Below are 10 point defects in crystals that contain nitrogen. For each, gap between filled and empty levels and maximum atomic spin moment were computed with PBE in CP2K 2026.2.

```
crystal    crystal structure                             defect  gap between filled and empty levels (eV)  max. spin moment of an atom (μB)
ScInPN                   R3m        P vacancy, cell of 27 atoms                                       0.0                             0.523
Ge3N4                  I-43d   F interstitial, cell of 29 atoms                                       0.0                             0.143
ScAlGa2N4              P-42m         Pb-doped, cell of 32 atoms                                       0.0                             0.185
NaLiN2O6                 R-3         Cd-doped, cell of 40 atoms                                       0.1                             0.178
InAlN2                Pmc2_1       In vacancy, cell of 31 atoms                                       0.2                             0.741
MgSiN2                Pna2_1                            12.5% O                                       0.2                             0.768
ScAlN2                 P-4m2       Al vacancy, cell of 31 atoms                                       0.3                             0.657
Al2GaBN4                Aem2       Ga vacancy, cell of 31 atoms                                       0.3                             0.761
Si2GeN4                   Cc                            6.25% C                                       1.1                             0.803
BN                         –  Ge-doped, sheet, cell of 32 atoms                                       1.2                             0.637
```

At the top for maximum atomic spin moment stands Si2GeN4 with 6.25% C, with 0.803 μB. At the bottom stands the F interstitial in Ge3N4, with 0.143 μB. Where the gap between filled and empty levels is larger, the maximum atomic spin moment is mostly larger too.

Ge-doped BN and MgSiN2 with 12.5% O go against this. Ge-doped BN has the larger gap between filled and empty levels (1.2 eV against 0.2 eV) but the smaller maximum atomic spin moment (0.637 μB against 0.768 μB). Cd-doped NaLiN2O6 and the P vacancy in ScInPN are another exception. Cd-doped NaLiN2O6 has the larger gap between filled and empty levels, 0.1 eV against 0.0 eV. Yet its maximum atomic spin moment is smaller, 0.178 μB against 0.523 μB.